### Computed product of resistivity and mean free path, Drude plasma energy, formation energy and volume per atom for crystals that contain silver

The table below lists the product of resistivity and mean free path, Drude plasma energy, formation energy and volume per atom of 6 crystals that contain silver, all calculated with PBEsol in VASP.

| crystal | structure | resistivity × mean free path (×10⁻¹⁶ Ω m²) | Drude plasma energy (eV) | formation energy (eV/atom) | volume per atom (Å³) |
|---|---|---|---|---|---|
| Ag2F | CdI2 type | 22.667 | 4.717 | −0.681 | 14.33 |
| TiAlAgRu | I-4m2 | 11.457 | 4.282 | −0.284 | 14.82 |
| InNi3AgBi | P3m1 | 13.292 | 4.604 | 0.050 | 15.27 |
| AlAgSi | P4/nmm | 14.604 | 5.531 | 0.146 | 16.75 |
| Ni3Ag | Cu3Au type | 6.601 | 5.774 | 0.222 | 11.92 |
| LaAg3B2 | P6/mmm | 10.565 | 5.509 | 0.348 | 15.48 |

In most cases, a crystal with a larger product of resistivity and mean free path showed a lower formation energy. One case ran the other way: AlAgSi, with the larger product of resistivity and mean free path (14.604 ×10⁻¹⁶ Ω m² against 11.457 ×10⁻¹⁶ Ω m² for TiAlAgRu), had a formation energy of 0.146 eV/atom, higher than the −0.284 eV/atom of TiAlAgRu. LaAg3B2 came out with the highest formation energy (0.348 eV/atom), while Ag2F had the lowest formation energy (−0.681 eV/atom).